Here are the minimum direct gaps of 15 crystals of four elements, as obtained from AM05 calculations with Elk. All geometries come from an earlier relaxation with r2SCAN. The mean atomic mass column needs no calculation, since it is fixed by the formula.

<table>
<tr><th>crystal</th><th>mean atomic mass (u)</th><th>minimum direct gap (eV)</th></tr>
<tr><td>Ba2ZrTiO6 (Fm-3m)</td><td>51.0</td><td>2.3</td></tr>
<tr><td>Mg2Hg2SeS3 (P3m1)</td><td>78.1</td><td>0.6</td></tr>
<tr><td>ZrTiSn2S8 (C2/m)</td><td>52.7</td><td>0.2</td></tr>
<tr><td>CaTiSO2 (P4/mmm)</td><td>30.4</td><td>1.2</td></tr>
<tr><td>ZnCdSeS (Pmm2)</td><td>72.2</td><td>1.0</td></tr>
<tr><td>Mg2AlAgSe4 (I-42m)</td><td>62.4</td><td>1.8</td></tr>
<tr><td>BaTiSO2 (P4/mmm)</td><td>49.9</td><td>0.8</td></tr>
<tr><td>MgCdSeS (Pmm2)</td><td>61.9</td><td>1.6</td></tr>
<tr><td>TiSnPb2O6 (Fm-3m)</td><td>67.7</td><td>2.6</td></tr>
<tr><td>Be2Hg2SeS3 (P3m1)</td><td>74.3</td><td>0.5</td></tr>
<tr><td>CdPbSeS (Pmm2)</td><td>107.7</td><td>1.4</td></tr>
<tr><td>ScAl2InN4 (P2/m)</td><td>33.7</td><td>1.8</td></tr>
<tr><td>TiPbSO2 (P4/mmm)</td><td>63.8</td><td>0.2</td></tr>
<tr><td>TiGe2SnO6 (Fm-3m)</td><td>40.8</td><td>1.9</td></tr>
<tr><td>Y2ScInN4 (P2/m)</td><td>49.2</td><td>0.7</td></tr>
</table>

Averaged over the 9 entries that contain sulfur, the minimum direct gap is 0.8 eV. The remaining crystals average 1.9 eV. The mean atomic mass does not follow the minimum direct gap in any clear way across these crystals.